### Calculated minimum direct gaps of crystals that contain indium

Calculations with PBE in ABINIT 10.8.3 have now been completed for 13 crystals that contain indium, and the table presents the resulting minimum direct gaps. The geometries were not relaxed in the present calculations. They had been relaxed earlier with PBEsol. The column for mean atomic mass requires no calculation, since it is determined by the formula.

```
crystal        structure  minimum direct gap (eV)  mean atomic mass (u)
MgAlInO4             R3m                      2.9                    33
KInBrCl             P4mm                      2.8                    67
In2PbO4             Ama2                      2.5                    72
ScAl2InN4            R3m                      2.5                    34
Ba2TaInO6         P4/mmm                      2.0                    67
GaInO3               R3c                      1.9                    47
YInN2              P-3m1                      1.1                    58
InAgO2          P6_3/mmc                      1.1                    64
AlInB2N4             R3m                      0.9                    27
GaIn2AsP2          I-4m2                      0.5                    73
AlGaIn2S6          P-6m2                      0.4                    52
Al2GaInSbAsP2         Pm                      0.3                    62
GaInN2               R3m                      0.3                    53
```

For the 5 entries that contain gallium, the mean minimum direct gap amounts to 0.7 eV, as against 2.0 eV for the remainder. The values of minimum direct gap and mean atomic mass do not appear to be related in any systematic way here.